# Crystals that contain tin and their mean nearest-neighbour distance and formation energy

Using CP2K 2026.2 at the optB88-vdW level, we obtain the mean nearest-neighbour distance and formation energy for 11 crystals that contain tin. The table below summarizes them.

| crystal | structure | mean nearest-neighbour distance (Å) | formation energy (eV/atom) |
|---|---|---|---|
| CsSnCl3 | cubic perovskite | 3.0330 | -1.6708 |
| SnCl4 | C2/c | 2.4291 | -1.0378 |
| TaSnS4 | P-3m1 | 2.5652 | -0.7025 |
| GeSnSeS | Pm | 2.6280 | -0.4510 |
| Ge3SnSe2S2 | Imm2 | 2.6025 | -0.3892 |
| SnTe | rock salt | 3.2501 | -0.3073 |
| GeSnTeSe | Pm | 2.7739 | -0.2837 |
| WSnTe2Se2 | P-1 | 2.6802 | -0.1532 |
| Ge7Sn3 | Cm | 2.5770 | 0.0537 |
| SiGe4Sn3 | P-43m | 2.5742 | 0.0768 |
| Si4GeSnC4 | Cm | 1.9750 | 0.2415 |

For the formation energy, Si4GeSnC4 marks the upper end of the table at 0.2415 eV/atom, and CsSnCl3 marks the lower end at -1.6708 eV/atom. The mean nearest-neighbour distance does not follow the formation energy in any evident way here. The 6 crystals that contain germanium have a mean formation energy of -0.1253 eV/atom, the others one of -0.7743 eV/atom.